### Computed density and volume per atom for crystals with the rutile structure

I ran PBEsol calculations in VASP 6.6.1 for 12 crystals with the rutile structure, and the table below gives the density and volume per atom that came out of them. I included the mean atomic mass, though it comes from the formula alone and not from the calculations.

| crystal | density (g/cm³) | volume per atom (Å³) | mean atomic mass (u) |
|---|---|---|---|
| MnF2 | 3.95 | 13.01 | 31.0 |
| GeBr2 | 4.35 | 29.60 | 77.5 |
| ZnF2 | 4.91 | 11.65 | 34.5 |
| MnO2 | 5.07 | 9.49 | 29.0 |
| SnH2 | 5.08 | 13.16 | 40.2 |
| SnSe2 | 5.58 | 27.45 | 92.2 |
| BiS2 | 5.61 | 26.94 | 91.0 |
| TiTe2 | 6.19 | 27.12 | 101.0 |
| PbSe2 | 6.66 | 30.37 | 121.7 |
| PbH2 | 7.57 | 15.29 | 69.7 |
| PtS2 | 7.89 | 18.18 | 86.4 |
| PtSe2 | 9.08 | 21.51 | 117.7 |

The highest density belongs to PtSe2 and the lowest density belongs to MnF2, with values of 9.08 g/cm³ and 3.95 g/cm³. The mean atomic mass and the density broadly go together here, so that a higher mean atomic mass usually comes with a higher density. Not every pair fits, though. SnSe2 has a mean atomic mass of 92.2 u and PbH2 one of 69.7 u, so SnSe2 is the one with the higher mean atomic mass, and still its density of 5.58 g/cm³ is lower than the 7.57 g/cm³ of PbH2. Although the atoms of SnSe2 are heavier than those of PbH2, SnSe2 is less dense. The reason is the volume per atom: 27.45 Å³ for SnSe2 against 15.29 Å³ for PbH2. Density is mean atomic mass over volume per atom, so the extra room more than makes up for the heavier atoms. The 3 crystals that contain selenium have a mean density of 7.11 g/cm³, while the others average 5.62 g/cm³.